## Distance to the site's neighbours and change in volume per atom of point defects in crystals that contain tellurium

We calculated the distance to the site's neighbours and change in volume per atom of 10 point defects in crystals that contain tellurium with LDA. The calculations were run in CP2K. The results are in the table.

| crystal | crystal structure | defect | mean distance to neighbours (Å) | change in volume (%) |
|---|---|---|---|---|
| Bi5SbTe3Se3 | P3m1 | 6.67% Co | 2.51 | -2.811 |
| BiSb3Te5Se | R3m | P-doped, cell of 30 atoms | 2.64 | -2.275 |
| TiSnTeS3 | P3m1 | 8.33% P, −0.5% biaxial strain in the (0001) plane | 2.53 | -1.309 |
| AgInTe2 | P-4m2 | Si-doped, cell of 32 atoms | 2.59 | -1.072 |
| Mo2Te3Se | Pmm2 | Br-doped, cell of 24 atoms | 2.58 | -0.818 |
| Bi2Te2S | R-3m | Se-doped, cell of 35 atoms | 2.85 | -0.747 |
| Sb2TeSe2 | R3m | Bi-doped, +3% biaxial strain in the (0001) plane, cell of 35 atoms | 3.01 | -0.705 |
| Ga2TeSe | R3m | 14.3% Bi, −1.2% biaxial strain in the (0001) plane | 2.65 | -0.695 |
| Ge2Sb2Te5 | P-3m1 | Sn-doped, cell of 36 atoms | 3.07 | -0.631 |
| TiMoTe2Se2 | P3m1 | Bi-doped, cell of 24 atoms | 2.86 | 1.559 |

The distance to the site's neighbours and the change in volume per atom tend to rise together. A crystal with a larger distance to the site's neighbours usually has a larger change in volume per atom too. P-doped BiSb3Te5Se and Br-doped Mo2Te3Se go against this trend. The distance to the site's neighbours of P-doped BiSb3Te5Se is larger (2.64 Å against 2.58 Å). But its change in volume per atom is smaller (-2.275 % against -0.818 %). For distance to the site's neighbours, Se-doped Bi2Te2S and Bi-doped TiMoTe2Se2 are almost equal (2.85 Å and 2.86 Å). For change in volume per atom, they are clearly apart (-0.747 % and 1.559 %).